Comparing effective electron mass and effective hole mass across crystals of space group P-3m1

The table below gives the effective electron mass and effective hole mass for 10 crystals of space group P-3m1. All numbers come from r2SCAN calculations run in VASP.

```
crystal     electron mass (mₑ)  hole mass (mₑ)
Ba2CaSn3O9                0.21            1.04
Cs3Sn2PbI9                0.13            0.08
CsAu3Se2                  0.36            0.59
Li2ZrN2                   0.77            0.52
Si5Ge                     0.27            0.20
BaMg2Sb2                  0.34            0.27
ScGaBN3                   0.92            1.09
Cs3SnPb2I9                0.16            0.12
HfGeO4                    0.47            1.57
YScGa2O6                  0.37            1.19
```

Among these crystals, the effective electron mass is largest for ScGaBN3, with 0.92 mₑ. It is smallest for Cs3Sn2PbI9, with 0.13 mₑ. In most cases, a larger effective hole mass goes with a larger effective electron mass. One exception can be seen when Ba2CaSn3O9 is compared with Li2ZrN2. Ba2CaSn3O9 has the larger effective hole mass, 1.04 mₑ against 0.52 mₑ. But its effective electron mass is smaller, 0.21 mₑ against 0.77 mₑ. HfGeO4 and ScGaBN3 also do not follow the tendency. Of the two, HfGeO4 has the larger effective hole mass, 1.57 mₑ compared with 1.09 mₑ. Its effective electron mass, however, is smaller. It is 0.47 mₑ for HfGeO4 and 0.92 mₑ for ScGaBN3.